**Computed densities of states near the Fermi level of crystals of two elements**

For 7 crystals of two elements, the densities of states near the Fermi level given below were calculated with LAK using VASP. Before these calculations, the structures had been relaxed using PBEsol. The mean atomic mass is not a calculated result but follows directly from the chemical formula.

```
crystal  structure  DOS within 0.2 eV of the Fermi level (states/eV per atom)  mean atomic mass (u)
TaN        WC type                                                        0.0                 97.48
Pd2Pb3       P-3m1                                                        0.4                166.89
Si7Ge           R3                                                        0.0                 33.65
Sn3As2       Pn-3m                                                        0.3                101.19
HfTa3         Cmmm                                                        1.3                180.33
Sr2Hg       I4/mmm                                                        0.8                125.28
HfMo       WC type                                                        0.6                137.22
```

Crystals with a higher mean atomic mass generally have a higher density of states near the Fermi level as well. Pd2Pb3 has a higher mean atomic mass than Sr2Hg (166.89 u against 125.28 u), yet its density of states near the Fermi level is lower, at 0.4 states/eV per atom against 0.8 states/eV per atom.